### Table: mean nearest-neighbour distance and Poisson's ratio of crystals of four elements

For 9 crystals of four elements, the mean nearest-neighbour distance and Poisson's ratio were calculated with rigid-ion Morse using LAMMPS 22 Jul 2025. The results are tabulated below. The mean atomic mass in the table was not calculated in these runs. It follows from the formula.

| crystal | structure | mean nearest-neighbour distance (Å) | Poisson's ratio | mean atomic mass (u) |
|---|---|---|---|---|
| Zn2SiSnO6 | R3 | 1.89 | 0.31 | 37.35 |
| Ba3SrSn2O8 | Amm2 | 2.22 | 0.29 | 61.79 |
| CaLi2SiO4 | P3_121 | 1.79 | 0.34 | 18.25 |
| Ba3ZrSn2O9 | Cmmm | 2.23 | 0.25 | 58.98 |
| Mg4TiSnO8 | F-43m | 1.92 | 0.32 | 27.98 |
| Mg2ZnSiO5 | Cmme | 1.79 | 0.29 | 24.67 |
| CaZr2ZnO6 | P4/mmm | 2.23 | 0.28 | 38.39 |
| Sr3ZrTi2O9 | P4/mmm | 2.14 | 0.25 | 39.59 |
| Zr2TiSiO8 | Cmmm | 1.90 | 0.30 | 32.20 |

In most cases, a crystal with a higher mean atomic mass also showed a larger mean nearest-neighbour distance. One case ran the other way: Zn2SiSnO6, with the higher mean atomic mass (37.35 u against 27.98 u for Mg4TiSnO8), had a mean nearest-neighbour distance of 1.89 Å, smaller than the 1.92 Å of Mg4TiSnO8.